Below are 9 crystals with the rock-salt structure with their elastic constant C12, lattice parameter a and longitudinal speed of sound. All values were calculated with PET-MAD-S 1.6 using UPET 0.3.1.

```
crystal  C12 (GPa)  a (Å)  longitudinal speed of sound (km/s)
SiC            156   4.03                               12.04
NbN             96   4.42                                6.53
ZrN             75   4.60                                7.33
InN            138   4.65                                6.22
InS             32   5.64                                3.98
InAs            25   5.69                                3.85
YAs             23   5.82                                5.14
LaSe            28   6.10                                4.36
SnSb            20   6.12                                3.81
```

Of all the entries, SiC has the highest elastic constant C12, at 156 GPa. The lowest elastic constant C12, 20 GPa, is found for SnSb. Where the lattice parameter a is larger, the elastic constant C12 is mostly lower. Compare InN with NbN: the lattice parameter a is 4.65 Å against 4.42 Å, so larger for InN, while the elastic constant C12 of InN is higher, 138 GPa against 96 GPa. Compare ZrN and InN: close in lattice parameter a (4.60 Å, 4.65 Å), they are well apart in elastic constant C12 (75 GPa, 138 GPa). Of the entries, 3 contain nitrogen. Their mean elastic constant C12 is 103 GPa, compared with 47 GPa for the others.